**Computed change in volume per atom and distance to the site's neighbours of selected point defects in crystals that contain boron**

Below are the change in volume per atom and distance to the site's neighbours of 7 point defects in crystals that contain boron. They were calculated, not measured. The method was PBE, and the program was the unnamed code.

| crystal | crystal structure | defect | change in volume (%) | mean distance to neighbours (Å) |
|---|---|---|---|---|
| TiB | Pnma | P-doped, cell of 32 atoms | 1.630 | 2.00 |
| Al3BN4 | Cmc2_1 | Zn-doped, cell of 48 atoms | 0.511 | 1.99 |
| Ga4B2SbP5 | P3m1 | Zn-doped, cell of 48 atoms | −0.205 | 2.31 |
| Mo5B6 | Cmmm | 10% V | −1.121 | 2.32 |
| Re7B3 | P6_3mc | 8.33% S | 1.304 | 2.32 |
| Al2FeB6 | R-3m | 12.5% Ge | 1.701 | 2.42 |
| ScB3O6 | C2 | Mg-doped, cell of 40 atoms | 0.421 | 2.23 |

No crystal in the table exceeds the change in volume per atom of Al2FeB6 with 12.5% Ge, which is 1.701 %. None falls below that of Mo5B6 with 10% V, which is −1.121 %. In this table, the distance to the site's neighbours does not follow the change in volume per atom in any clear way.